## Crystals with the rock-salt structure: formation energy, Fermi velocity and lattice parameter a

For 17 crystals with the rock-salt structure I computed the formation energy, Fermi velocity and lattice parameter a using PBEsol as implemented in VASP 6.6.1. The values are collected below.

```
crystal  formation energy (eV/atom)  mean Fermi velocity (×10⁵ m/s)  a (Å)
LiO                           -0.98                            2.53  4.002
LiC                            2.00                            5.56  4.204
TiO                           -2.48                            5.86  4.229
BP                             0.55                           10.94  4.292
TiC                           -0.92                            5.61  4.295
WC                             0.22                            7.36  4.350
MnAs                          -0.03                            6.21  5.060
TiAs                          -0.88                            4.47  5.126
CuTe                           0.01                            9.62  5.395
GaSe                          -0.39                           10.20  5.430
PtTe                          -0.19                           11.33  5.504
LuSe                          -1.67                            8.77  5.549
ScTe                          -1.15                            5.74  5.809
InSb                           0.01                           10.11  6.038
YHg                           -0.34                            3.90  6.054
BiSb                           0.03                            6.98  6.296
LaSb                          -1.25                            5.18  6.452
```

As far as I can tell, the formation energy and the lattice parameter a vary independently in this table. Averaged over the 3 crystals that contain antimony, the lattice parameter a is 6.262 Å. For the rest it is 4.950 Å. The largest lattice parameter a here belongs to LaSb, at 6.452 Å. At the other end is LiO, with 4.002 Å.